**A table of shear modulus, elastic constant C12 and volume per atom for crystals of space group P3m1**

Here we look at 17 crystals of space group P3m1. For each one, the shear modulus, elastic constant C12 and volume per atom were calculated with MACE-MPA-0, using MACE 0.3.16.

<table>
<tr><th>crystal</th><th>shear modulus (GPa)</th><th>C12 (GPa)</th><th>volume per atom (Å³)</th></tr>
<tr><td>InAgSe2</td><td>8</td><td>38.4</td><td>29.29</td></tr>
<tr><td>Ta4PtSnC4</td><td>11</td><td>131.6</td><td>15.68</td></tr>
<tr><td>LiInTeSe</td><td>13</td><td>36.5</td><td>24.69</td></tr>
<tr><td>YCuTeO</td><td>18</td><td>67.8</td><td>21.43</td></tr>
<tr><td>Al3Ga4InSb8</td><td>25</td><td>37.2</td><td>30.54</td></tr>
<tr><td>Al5BSb6</td><td>25</td><td>42.4</td><td>28.03</td></tr>
<tr><td>ZnBeCdS3</td><td>26</td><td>42.9</td><td>20.09</td></tr>
<tr><td>InNiAuSn</td><td>30</td><td>67.1</td><td>20.36</td></tr>
<tr><td>SnPb3C4</td><td>42</td><td>71.6</td><td>18.27</td></tr>
<tr><td>Ir7SiGe</td><td>58</td><td>317.4</td><td>14.95</td></tr>
<tr><td>TiCrMoN3</td><td>66</td><td>168.9</td><td>9.41</td></tr>
<tr><td>ZrNbSnO6</td><td>69</td><td>82.1</td><td>11.63</td></tr>
<tr><td>Co11Pd3</td><td>88</td><td>148.6</td><td>12.03</td></tr>
<tr><td>Co8RhRu</td><td>102</td><td>153.2</td><td>11.73</td></tr>
<tr><td>Ti2CrCN2</td><td>159</td><td>155.8</td><td>9.10</td></tr>
<tr><td>CoIrRu2</td><td>169</td><td>206.0</td><td>13.41</td></tr>
<tr><td>TiTa2NbN4</td><td>174</td><td>219.0</td><td>10.43</td></tr>
</table>

- Broadly speaking, where the elastic constant C12 is higher, the volume per atom is smaller.
- Compare Ir7SiGe with ZrNbSnO6. Although Ir7SiGe has the higher elastic constant C12 of the two (317.4 GPa and 82.1 GPa), its volume per atom of 14.95 Å³ is larger than the 11.63 Å³ of ZrNbSnO6.
- The elastic constant C12 ranges from 36.5 GPa for LiInTeSe up to 317.4 GPa for Ir7SiGe.
- Splitting the table in two is useful here: the 4 crystals that contain indium average 44.8 GPa in elastic constant C12, and the others average 139.0 GPa.